### Computed gap between filled and empty levels and maximum atomic spin moment of copper interstitials in crystals that contain oxygen

The table below lists the gap between filled and empty levels and maximum atomic spin moment of 10 copper interstitials in crystals that contain oxygen. All values were calculated with PBEsol in Quantum ESPRESSO.

```
crystal	crystal structure	defect	gap between filled and empty levels (eV)	max. spin moment of an atom (μB)
MnH4Cl2O2	C2/m	Cu interstitial, cell of 37 atoms	0.05	3.894
Mn2O3	Ia-3	Cu interstitial, cell of 41 atoms	0.00	3.285
NbVO5	Cc	Cu interstitial, cell of 29 atoms	0.10	0.420
Si3GeO8	C2	Cu interstitial, cell of 25 atoms	0.32	0.279
Li3VO4	Pmn2_1	Cu interstitial, cell of 33 atoms	0.00	0.255
Si2N2O	Cmc2_1	Cu interstitial, cell of 31 atoms	0.00	0.188
KCuO	I4/mmm	Cu interstitial, cell of 37 atoms	0.35	0.113
SiO2	P3_221	Cu interstitial, cell of 28 atoms	0.10	0.094
HfO2	P2_1/c	Cu interstitial, cell of 25 atoms	0.04	0.088
LaYTa2O8	C2	Cu interstitial, cell of 25 atoms	0.02	0.058
```

I looked for a link between gap between filled and empty levels and maximum atomic spin moment but found none that was clear in these data.